Table of band gap and mean nearest-neighbour distance: single layers that contain silicon

For 11 single layers that contain silicon, the band gap and mean nearest-neighbour distance were calculated with PBE+D3(BJ) using GPAW, and the table gives the results.

```
crystal  band gap (eV)  mean nearest-neighbour distance (Å)
SiSeS            0.631                                2.376
SiPbCS           0.578                                2.035
BeSiTeC          0.000                                2.020
SiGeP2           1.695                                2.303
HgSiSeC          0.000                                2.071
Ta2SiS2          0.000                                2.505
SiPbAs2          0.228                                2.460
CrSiTe3          0.382                                2.522
Si               0.000                                2.247
SiP2             1.285                                2.258
SiGe2P3          1.735                                2.316
```

The 3 crystals that contain phosphorus have a mean band gap of 1.572 eV, the others one of 0.227 eV. In this table, the band gap and the mean nearest-neighbour distance show no clear relation.